Calculated linear thermal expansion coefficient at 300 K, mean nearest-neighbour distance and elastic constant C33 for crystals of two elements

In this exercise we look at 9 crystals of two elements. Their linear thermal expansion coefficient at 300 K, mean nearest-neighbour distance and elastic constant C33 were calculated with PET-OMAD-S, using UPET, and are listed in the table.

| crystal | linear thermal expansion at 300 K (×10⁻⁶/K) | mean nearest-neighbour distance (Å) | C33 (GPa) |
|---|---|---|---|
| AgIr3 (P4/mmm) | 7.3 | 2.68 | 340.7 |
| ZrTe (WC type) | 9.1 | 2.90 | 210.5 |
| SrHg (CsCl type) | 25.3 | 3.39 | 59.3 |
| CaSi2 (I4_1/amd) | 17.7 | 2.55 | 172.3 |
| TaAs2 (I4/mmm) | 11.9 | 2.74 | 279.2 |
| CaGe2 (CdI2 type) | 13.9 | 2.69 | 61.8 |
| BaS3 (P-42_1m) | 21.9 | 2.36 | 65.8 |
| NbSi2 (P6_422) | 8.2 | 2.57 | 361.9 |
| TaSi2 (I4/mmm) | 8.4 | 2.67 | 339.8 |

A larger linear thermal expansion coefficient at 300 K mostly goes with a lower elastic constant C33 in this table. Compare CaSi2 with CaGe2. The linear thermal expansion coefficient at 300 K of CaSi2 is larger (17.7 ×10⁻⁶/K against 13.9 ×10⁻⁶/K), while its elastic constant C33 is higher (172.3 GPa against 61.8 GPa).

Looking at the elastic constant C33 column, the highest value belongs to NbSi2 (361.9 GPa) and the lowest to SrHg (59.3 GPa). The 3 crystals that contain silicon have a mean elastic constant C33 of 291.3 GPa. For the others, the mean is 169.5 GPa.